## Calculated densities for crystals that contain niobium

The workflow computed densities for 9 crystals that contain niobium. It used r2SCAN+D3(BJ) as the method and VASP as the program. The results are collected in the following table. The mean atomic mass is fixed by the composition. The calculations play no part in it.

```
crystal            density (g/cm³)  mean atomic mass (u)
NbH5 (I4/m)                  4.579                  16.3
NbCl3O (P-42_1m)             3.123                  43.1
NbSbS4 (Cm)                  4.337                  57.2
TaNbS4 (Pc)                  5.732                  67.0
NbMoSe2S2 (Pm)               5.788                  68.5
Nb2W2SeS7 (Pm)               6.239                  71.4
Ta3NbS8 (R3m)                6.347                  74.4
NbTeS (P2/m)                 6.054                  84.2
NbTe2 (CdI2 type)            7.187                 116.0
```

Of all crystals in the table, NbTe2 has the highest density, with 7.187 g/cm³. NbCl3O has the lowest, with 3.123 g/cm³. Crystals with a higher density mostly have a higher mean atomic mass as well. The tendency does not hold for every pair. For NbH5, the density is higher than for NbCl3O (4.579 g/cm³ and 3.123 g/cm³), but the mean atomic mass is lower (16.3 u and 43.1 u). Density is mean atomic mass over volume per atom. NbCl3O has the heavier atoms, so its lower density comes from its volume. Each atom of NbCl3O occupies 22.888 Å³ on average, and each atom of NbH5 occupies 5.920 Å³.